Each row of the table is one of 15 crystals that contain tellurium. The columns give the volume per atom and maximum zone-centre phonon frequency without LO shift. All entries were obtained with PBEsol in the unnamed plane-wave code.

| crystal | structure | volume per atom (Å³) | max. phonon at Γ, no LO shift (cm⁻¹) |
|---|---|---|---|
| Sb4TeSO4 | Cmmm | 17.074 | 428.72 |
| Ge4TeS3 | R-3m | 20.588 | 245.00 |
| Pd3PtTe4 | P-3m1 | 21.113 | 179.48 |
| Ga2Cu2Te3S | C2 | 24.383 | 303.60 |
| Ta2NbTe6 | C2/m | 25.511 | 246.91 |
| HgPbTeS | P4/mmm | 26.874 | 121.27 |
| Zn4Hg2Te3Se3 | P3m1 | 27.155 | 227.34 |
| Zn2GaCuTe4 | I-42m | 27.311 | 200.06 |
| NaLiTe2 | P6_3/mmc | 27.372 | 206.73 |
| Sn8Te4SeS3 | R-3m | 27.443 | 156.17 |
| Pb7Te2S5 | C2/m | 27.773 | 211.82 |
| CdPb2Te2Se | I4/mmm | 30.293 | 160.02 |
| BaTe3 | P-42_1m | 32.951 | 144.94 |
| Mg3HgTe4 | P-43m | 33.621 | 263.46 |
| MgTe | P4_2/mnm | 34.845 | 273.08 |

The volume per atom ranges from 17.074 Å³ for Sb4TeSO4 to 34.845 Å³ for MgTe. The maximum zone-centre phonon frequency without LO shift and the volume per atom show no clear relation in this table.